**Calculated formation energy and band gap for crystals of space group Cm**

We calculated formation energy and band gap for 12 crystals of space group Cm with PBE in VASP, and the results are collected in the table below. Keep in mind that the mean atomic mass is taken from the formula rather than calculated.

| crystal | formation energy (eV/atom) | mean atomic mass (u) | band gap (eV) |
|---|---|---|---|
| Ge11C | 0.2107 | 67.6 | 0.000 |
| Ge4Sn3C3 | 0.6183 | 68.3 | 0.000 |
| Hf4TeSe2S5 | -1.4069 | 96.7 | 0.168 |
| AlGaIn3Sb4As | -0.1519 | 100.3 | 0.000 |
| Ir3TeSe5 | -0.3133 | 122.1 | 0.000 |
| TaNbAsP | -0.7951 | 94.9 | 0.000 |
| W2MoN3 | -0.1816 | 84.3 | 0.000 |
| Zn3AlGa2Tl3O12 | -1.4215 | 55.6 | 0.496 |
| Na2Pt4Se3S3 | -0.5935 | 96.6 | 0.861 |
| Ti5Nb | 0.0475 | 55.4 | 0.000 |
| AlGaIn3Sb3N2 | 0.0162 | 83.4 | 0.000 |
| AlIn5As3N3 | -0.0663 | 72.3 | 0.000 |

The formation energy is highest for Ge4Sn3C3, at 0.6183 eV/atom, and lowest for Zn3AlGa2Tl3O12, at -1.4215 eV/atom. In most cases a higher formation energy goes along with a smaller band gap. Na2Pt4Se3S3 goes against this: its formation energy is higher than that of Hf4TeSe2S5 (-0.5935 eV/atom against -1.4069 eV/atom), yet its band gap is larger (0.861 eV against 0.168 eV). The 3 crystals that contain selenium have a mean formation energy of -0.7712 eV/atom, against -0.1915 eV/atom for the rest.

These results say nothing about whether each crystal can be made. A few of them exist only on paper.